# Table of ionisation energy, electron affinity and band gap for films with (100) faces

We consider 9 films with (100) faces. Their ionisation energy, electron affinity and band gap were calculated with Quantum ESPRESSO at the WC level and are listed below. The crystal structures had been relaxed with PBEsol before these calculations.

```
crystal            crystal structure                     film  ionisation energy (eV)  electron affinity (eV)  band gap (eV)
LaZnSbO(100)                       –   8 Å, Sb at the surface                   2.980                     2.5            0.5
La2Zn2SbAsO2(100)                  –   8 Å, As at the surface                   2.891                     2.2            0.7
Y3P3Se2O10(100)                    –  10 Å, Se at the surface                   4.577                     2.7            1.9
Si5Ge(100)                     I-4m2          3.9 Å, H-capped                   5.038                     3.0            2.0
TiO2(100)                       Pbcn                   11.3 Å                   7.760                     5.3            2.5
La2Si3N4O3(100)              P-42_1m                    3.9 Å                   4.506                     1.8            2.7
ZrTiO4(100)                     C2/m                   12.1 Å                   7.362                     4.3            3.1
HfTiO4(100)                     C2/m                   12.1 Å                   7.400                     4.3            3.1
KIO3(100)                     P2_1/m                    8.3 Å                   6.286                     2.8            3.5
```

- Of the crystals listed, KIO3(100) has the largest band gap, 3.5 eV, and LaZnSbO(100) the smallest, 0.5 eV.
- A tendency can be seen in the table: a higher ionisation energy mostly comes with a larger band gap.
- Not every pair follows this pattern. For TiO2(100) the ionisation energy is 7.760 eV and for KIO3(100) it is 6.286 eV, so TiO2(100) has the higher ionisation energy, yet the band gap of TiO2(100), 2.5 eV, is smaller than the 3.5 eV of KIO3(100).
- Another case that does not follow the tendency concerns Si5Ge(100) and La2Si3N4O3(100). Si5Ge(100) has the higher ionisation energy of the two (5.038 eV compared with 4.506 eV), whereas its band gap is smaller, at 2.0 eV compared with 2.7 eV for La2Si3N4O3(100).